Listed below are 10 crystals that contain carbon together with their refractive index and shear modulus, as calculated with PBEsol in VASP.

| crystal | structure | long-wavelength refractive index | shear modulus (GPa) |
|---|---|---|---|
| CuAg2SeC3S2N3 | Cm | 2.05 | 9.1 |
| CaCS3 | R-3c | 2.25 | 11.9 |
| BaCaC2O6 | R-3m | 1.69 | 20.6 |
| Rb2MgC2O6 | R-3m | 1.63 | 24.7 |
| Al2CS | P3m1 | 2.69 | 59.4 |
| Al4CN2O | I-42m | 2.26 | 99.0 |
| HfSi4C5 | I-4 | 3.10 | 105.8 |
| AlIn2Si3C3N3 | P31m | 2.60 | 113.1 |
| LiAlC | half-Heusler | 2.71 | 138.8 |
| Si7PbC8 | F-43m | 2.86 | 153.5 |

The refractive index is highest for HfSi4C5 (3.10) and lowest for Rb2MgC2O6 (1.63). As a rule, crystals with a higher refractive index also tend to have a higher shear modulus, though the tendency is not strict. One exception is CuAg2SeC3S2N3: its refractive index of 2.05 is higher than that of Rb2MgC2O6 (1.63), but its shear modulus, 9.1 GPa, is lower than the 24.7 GPa of Rb2MgC2O6. For HfSi4C5 and LiAlC, the refractive index values are 3.10 and 2.71, respectively, so HfSi4C5 has the higher refractive index. Its shear modulus of 105.8 GPa is nevertheless lower than the 138.8 GPa of LiAlC, which again goes against the tendency. Al2CS and LiAlC have almost equal refractive index, 2.69 and 2.71, yet their shear modulus is quite different: 59.4 GPa for the first and 138.8 GPa for the second. If we separate out the 3 crystals that contain oxygen, their mean refractive index comes to 1.86, while the rest average 2.61. Calculations of this kind do not tell us whether all of these crystals can be made, and some of them exist only on paper.